## Films that contain silicon: ionisation energy, band gap and electron affinity

Given: the ionisation energy, band gap and electron affinity of 9 films that contain silicon, as calculated with HSE06@PBE in GPAW 26.7.0. Structures: relaxed with r2SCAN before the calculations reported here.

```
crystal         crystal structure              film  ionisation energy (eV)  band gap (eV)  electron affinity (eV)
SiGeO4(001)                  P2_1            21.1 Å                     9.4          4.890                    4.52
HfSiO4(010)                  Cmmm             9.8 Å                     8.0          3.062                    4.96
Si2N2O(110)                Cmc2_1             4.7 Å                     7.7          4.872                    2.83
Si3N4(0001)                P6_3/m             5.9 Å                     7.0          3.735                    3.28
Sr2HfSiO6(110)              Fm-3m            10.9 Å                     6.3          2.903                    3.43
SiC(110)              zinc blende   4.6 Å, H-capped                     5.9          3.718                    2.14
SiGe3(11-20)                  R3m   6.0 Å, H-capped                     5.0          2.111                    2.86
SiGe5(100)                  I-4m2   8.0 Å, H-capped                     4.8          1.833                    2.96
SiGe2(100)                   C2/m  11.9 Å, H-capped                     4.7          1.554                    3.12
```

At 4.890 eV, the band gap of SiGeO4(001) is the largest. At 1.554 eV, that of SiGe2(100) is the smallest. Crystals with a higher ionisation energy mostly have a larger band gap. HfSiO4(010) breaks this tendency: its ionisation energy is higher than that of Si3N4(0001) (8.0 eV against 7.0 eV), yet its band gap is smaller (3.062 eV against 3.735 eV). Those that contain oxygen, 4 in all, average 3.932 eV in band gap. The remaining crystals average 2.590 eV.